The table lists the band gap and volume per atom of 7 crystals that contain aluminium, calculated with r2SCAN+rVV10 in VASP. The mean atomic mass column is derived from the formula, not from the calculations. Whether all of these crystals can be made is not shown by the calculations. Some exist only on paper.

```
crystal              band gap (eV)  mean atomic mass (u)  volume per atom (Å³)
Al4AsP3 (Amm2)               1.605                    34                  20.9
AlGa2P2N (Imm2)              0.729                    40                  16.6
AlInO3 (Imma)                2.474                    38                   9.9
YAl2InN4 (P2/m)              1.978                    39                  10.8
AlN (rock salt)              5.565                    20                   8.2
Al2Ga2B3As7 (I-4m2)          0.888                    54                  18.6
AlPSe4 (I-4)                 1.542                    62                  25.9
```

Of all entries, AlPSe4 has the largest volume per atom (25.9 Å³) and AlN the smallest volume per atom (8.2 Å³). Crystals with a larger volume per atom tend to have a smaller band gap. Compared with AlGa2P2N, Al4AsP3 goes against the tendency. Its volume per atom is larger (20.9 Å³ against 16.6 Å³), but its band gap is larger (1.605 eV against 0.729 eV). The mean volume per atom is 21.1 Å³ for the 3 crystals that contain phosphorus and 11.9 Å³ for the others.